The following table reports calculated Fermi velocities for 7 crystals that contain niobium, obtained with vdW-DF-cx in SIESTA 5.4.2. All calculations were performed on structures that had previously been relaxed with PBEsol. The mean atomic mass is included for reference and is fixed by the formula, independent of the calculations.

| crystal | mean atomic mass (u) | mean Fermi velocity (×10⁵ m/s) |
|---|---|---|
| TiNbCN (P3m1) | 42 | 2.50 |
| NbCrSiC (R3m) | 46 | 2.65 |
| NbSiGeC (P3m1) | 51 | 5.94 |
| ZrNbSi2 (Pmmm) | 60 | 5.20 |
| NbCo3 (Cu3Au type) | 67 | 2.66 |
| Nb3Zn (Pmm2) | 86 | 3.10 |
| TaNbW2 (P2/m) | 160 | 6.02 |

Values of the Fermi velocity span the interval between 2.50 ×10⁵ m/s, found for TiNbCN, and 6.02 ×10⁵ m/s, found for TaNbW2. A higher mean atomic mass is, for most of the crystals, accompanied by a higher Fermi velocity. Comparing NbCo3 and NbSiGeC shows a deviation from this behaviour, since NbCo3 combines a higher mean atomic mass (67 u against 51 u) with a Fermi velocity that is lower (2.66 ×10⁵ m/s against 5.94 ×10⁵ m/s).